The table lists the degree of spin polarisation near the Fermi level, maximum atomic spin moment and density of states near the Fermi level of 6 crystals of two elements, calculated with LDA in Quantum ESPRESSO. The structures are relaxed with PBE first and then used as they are. Unlike the other columns, the mean atomic mass follows from the formula rather than from the calculations.

```json
[
  {"crystal": "Mn2Ni", "structure": "I4/mmm", "degree of spin polarisation (%)": 0.4, "mean atomic mass (u)": 56.19, "max. spin moment of an atom (μB)": 0.05, "DOS within 0.2 eV of the Fermi level (states/eV per atom)": 1.720},
  {"crystal": "AlFe", "structure": "CsCl type", "degree of spin polarisation (%)": 70.4, "mean atomic mass (u)": 41.41, "max. spin moment of an atom (μB)": 0.71, "DOS within 0.2 eV of the Fermi level (states/eV per atom)": 1.117},
  {"crystal": "VO2", "structure": "P4_2/mnm", "degree of spin polarisation (%)": 64.6, "mean atomic mass (u)": 27.65, "max. spin moment of an atom (μB)": 0.76, "DOS within 0.2 eV of the Fermi level (states/eV per atom)": 0.618},
  {"crystal": "NiPt", "structure": "P2", "degree of spin polarisation (%)": 56.3, "mean atomic mass (u)": 126.89, "max. spin moment of an atom (μB)": 0.82, "DOS within 0.2 eV of the Fermi level (states/eV per atom)": 1.664},
  {"crystal": "Mg2Co", "structure": "CdI2 type", "degree of spin polarisation (%)": 61.1, "mean atomic mass (u)": 35.85, "max. spin moment of an atom (μB)": 1.29, "DOS within 0.2 eV of the Fermi level (states/eV per atom)": 1.012},
  {"crystal": "MnNi4", "structure": "I4/mmm", "degree of spin polarisation (%)": 29.7, "mean atomic mass (u)": 57.94, "max. spin moment of an atom (μB)": 2.49, "DOS within 0.2 eV of the Fermi level (states/eV per atom)": 1.809}
]
```

Crystals with a higher density of states near the Fermi level mostly have a lower degree of spin polarisation near the Fermi level. The trend fails for AlFe against VO2: AlFe leads in density of states near the Fermi level (1.117 states/eV per atom against 0.618 states/eV per atom), but its degree of spin polarisation near the Fermi level is higher (70.4 % against 64.6 %). AlFe has the highest degree of spin polarisation near the Fermi level in the table, at 70.4 %, and Mn2Ni the lowest, at 0.4 %.